8 crystals that contain nickel. Columns: maximum atomic spin moment and degree of spin polarisation near the Fermi level. Values calculated with PW91, run in SIESTA. Before the runs, all structures had been relaxed with PBE.

| crystal | max. spin moment of an atom (μB) | degree of spin polarisation (%) |
|---|---|---|
| NiPt (R-3m) | 0.80 | 63 |
| FeCoNi (P3m1) | 2.59 | 74 |
| MnFeNiPd (Pmmm) | 3.55 | 63 |
| CoNi2Pd (P4/mmm) | 1.84 | 69 |
| MnInNi2 (Heusler) | 3.59 | 36 |
| Fe2Co3Ni3 (P-4m2) | 2.84 | 61 |
| MnNiGeSn (F-43m) | 4.01 | 18 |
| MnGaNiSn (F-43m) | 3.83 | 16 |

- In most rows a larger maximum atomic spin moment goes with a lower degree of spin polarisation near the Fermi level.
- Exception: FeCoNi has the larger maximum atomic spin moment (2.59 μB vs 0.80 μB for NiPt), but its degree of spin polarisation near the Fermi level is higher (74 % vs 63 %).
- Of all entries, FeCoNi has the highest degree of spin polarisation near the Fermi level and MnGaNiSn the lowest (74 % and 16 %).